Ionisation energy, electron affinity and band gap of films that contain selenium

This table lists the ionisation energy, electron affinity and band gap of 10 films that contain selenium, calculated with PBE0@PBE in GPAW 26.7.0. All calculations start from structures previously relaxed with PBE.

```
crystal,crystal structure,film,ionisation energy (eV),electron affinity (eV),band gap (eV)
Si5Se2O8(0001),–,"9 Å, Se at the surface",7.6,3.27,4.3
MgZnSeS(11-20),P3m1,6.0 Å,7.2,2.81,4.4
ZnSe(10-10),–,"10 Å, Se at the surface",6.8,3.44,3.3
In2SeS(100),Pmn2_1,8.2 Å,6.7,3.90,2.8
CdSe2(001),Pa-3,6.7 Å,5.9,3.70,2.2
Cs2Se3(100),Cmc2_1,4.1 Å,5.5,2.39,3.1
NaBiSeS(100),Pmn2_1,6.3 Å,5.4,2.82,2.5
PbSe(001),rock salt,12.4 Å,5.1,3.12,2.0
Pb2SeS(110),P4/mmm,9.2 Å,5.1,3.20,1.9
SnPbSeS(11-20),R3m,6.4 Å,5.0,3.53,1.5
```

Within the table, the band gap is largest for MgZnSeS(11-20), at 4.4 eV, and smallest for SnPbSeS(11-20), at 1.5 eV. Crystals with a larger band gap tend to have a higher ionisation energy as well, although the relation is not strict. The tendency does not hold for MgZnSeS(11-20) and Si5Se2O8(0001). Although the band gap of MgZnSeS(11-20) is larger (4.4 eV compared with 4.3 eV), its ionisation energy, 7.2 eV, is lower than that of Si5Se2O8(0001), 7.6 eV. The 3 crystals that contain lead have a mean band gap of 1.8 eV, compared with 3.2 eV for the others.